The following table gathers 8 crystals of space group Amm2 that contain phosphorus, together with their mean nearest-neighbour distance, lattice parameter b and lattice parameter c as calculated at the LDA level in VASP 6.6.1. The column with the mean atomic mass is derived from the formula and does not come from the calculations.

| crystal | mean atomic mass (u) | mean nearest-neighbour distance (Å) | b (Å) | c (Å) |
|---|---|---|---|---|
| Al2Ga2P3N | 37.5 | 2.1253 | 7.3681 | 10.220 |
| Al4P3N | 26.9 | 2.1319 | 7.3486 | 10.302 |
| Ga4P3N | 48.2 | 2.1459 | 7.3381 | 10.334 |
| Al4AsP3 | 34.5 | 2.3666 | 7.7681 | 10.981 |
| AlGa2InP4 | 50.6 | 2.3627 | 7.7920 | 11.064 |
| Ga4SbP3 | 61.7 | 2.3712 | 7.8780 | 11.139 |
| In4P3N | 70.8 | 2.3409 | 7.9671 | 11.229 |
| Ga3InAs2P2 | 67.0 | 2.3948 | 7.9251 | 11.254 |

As for the lattice parameter c, the two ends of the range are marked by Ga3InAs2P2 with 11.254 Å and by Al2Ga2P3N with 10.220 Å. There is a general tendency in the table for the lattice parameter b to increase as the lattice parameter c increases.

Contrary to this tendency, Ga4P3N has a larger lattice parameter c than Al2Ga2P3N (10.334 Å against 10.220 Å), while its lattice parameter b is smaller (7.3381 Å against 7.3681 Å). The 4 crystals that contain nitrogen have a mean lattice parameter c of 10.521 Å, while the others average 11.110 Å. Going down the group in Al4P3N 10.302 Å, Ga4P3N 10.334 Å, In4P3N 11.229 Å, the lattice parameter c increases from one member to the next.